## Calculated maximum shift of a host atom, maximum gap near the Fermi level and outward shift of the neighbours of point defects in crystals that contain mercury

This table lists 14 point defects in crystals that contain mercury together with their maximum shift of a host atom, maximum gap near the Fermi level and outward shift of the neighbours, each computed with PBEsol as implemented in VASP.

\begin{tabular}{lrrrrr}
\hline
crystal & crystal structure & defect & max. shift of a host atom (Å) & max. gap near the Fermi level (eV) & mean outward shift of neighbours (Å) \\
\hline
ZnHgO2 & R3m & O vacancy (1-fold site), cell of 27 atoms & 0.4 & 0.8 & 0.4 \\
HgSe & P3\_121 & Se-on-Hg antisite, cell of 24 atoms & 0.4 & 0.3 & 0.1 \\
Ga2HgSe4 & I-4 & Se-on-Hg antisite, cell of 35 atoms & 0.2 & 0.8 & 0.0 \\
Zn2CdHgS4 & P3m1 & Zn vacancy (site 1 of 2), +2.4\% biaxial strain in the (0001) plane, cell of 31 atoms & 0.2 & 0.9 & 0.0 \\
ZnHgSeS & R3m & S vacancy, cell of 27 atoms & 1.8 & 0.3 & 0.0 \\
HgZnTe2 & P3m1 & Hg-on-Te antisite (next to 3 Hg and 1 Zn), cell of 36 atoms & 1.1 & 0.3 & -0.1 \\
MgHgS2 & R3m & S vacancy (next to 1 Hg and 3 Mg), cell of 27 atoms & 1.2 & 1.1 & -0.2 \\
MgHgTe2 & R3m & Te vacancy (next to 1 Hg and 3 Mg), cell of 27 atoms & 1.7 & 0.6 & -0.2 \\
MgCdHgS3 & P3m1 & S vacancy (next to 3 Cd and 1 Hg), cell of 23 atoms & 1.3 & 1.2 & -0.3 \\
ZnHgS2 & R3m & S vacancy (next to 3 Hg and 1 Zn), cell of 27 atoms & 0.6 & 1.5 & -0.3 \\
Zn3Hg2SeS4 & R3m & S vacancy (site 2 of 4), cell of 29 atoms & 0.6 & 1.0 & -0.4 \\
CdHgTeSe & P3m1 & Te vacancy, cell of 35 atoms & 0.8 & 0.4 & -0.4 \\
In2Hg5Te8 & I-4m2 & Hg vacancy (site 2 of 2), cell of 29 atoms & 1.2 & 0.2 & -0.5 \\
CdHgPI & Pmm2 & P-on-I antisite, cell of 32 atoms & 0.7 & 0.8 & -0.5 \\
\hline
\end{tabular}

- Within this set, the maximum shift of a host atom shows no evident dependence on the maximum gap near the Fermi level.
- The maximum gap near the Fermi level is largest for the S vacancy in ZnHgS2, at 1.5 eV, and smallest for the Hg vacancy in In2Hg5Te8, at 0.2 eV.
- Among the 4 crystals that contain tellurium, the mean maximum gap near the Fermi level is 0.4 eV. The remaining crystals have a mean of 0.9 eV.